Table of band gap, electron affinity and ionisation energy for sheets that contain selenium

This table gives calculated band gap, electron affinity and ionisation energy for 17 sheets that contain selenium. The method is PBE, and the program is CP2K 2026.2. The structures used here come from an earlier relaxation with PBE+D3(BJ).

```
crystal                      form  band gap (eV)  electron affinity (eV)  ionisation energy (eV)
WSeS                     4 layers           0.84                    3.56                   4.403
WMoSe4               single layer           1.55                    3.65                   5.198
WSe2                     3 layers           1.09                    3.71                   4.802
MoSe2                    4 layers           0.87                    4.09                   4.966
Pt2SnSe6             single layer           1.08                    4.32                   5.394
PtSe2        parallel, Se over Se           0.85                    4.35                   5.200
HfPt2Se6                 2 layers           0.60                    4.68                   5.279
VPt2Se6                  2 layers           0.21                    4.78                   4.990
PtSnSe4                  2 layers           0.62                    4.82                   5.438
ZrSe3                single layer           0.29                    4.95                   5.238
Re3Te2Se2Br          single layer           0.79                    5.02                   5.812
Hf4PtSe2S8           single layer           0.91                    5.05                   5.965
HfSe2                    5 layers           0.47                    5.13                   5.597
ZrHfSe4                  2 layers           0.34                    5.22                   5.558
ZrHf2SeS5            single layer           0.97                    5.30                   6.273
Ta2Se5                   2 layers           0.65                    5.44                   6.083
HfSn2Se6                 2 layers           0.32                    5.59                   5.901
```

ZrHf2SeS5 has the highest ionisation energy in the table, 6.273 eV, and WSeS has the lowest, at 4.403 eV. Crystals with a higher ionisation energy mostly have a larger electron affinity as well.

The tendency does not hold for Pt2SnSe6 and VPt2Se6. The ionisation energy of Pt2SnSe6 is higher (5.394 eV against 4.990 eV), but its electron affinity is smaller (4.32 eV against 4.78 eV). WMoSe4 and ZrSe3 have nearly the same ionisation energy, 5.198 eV and 5.238 eV, but clearly different electron affinities: 3.65 eV and 4.95 eV.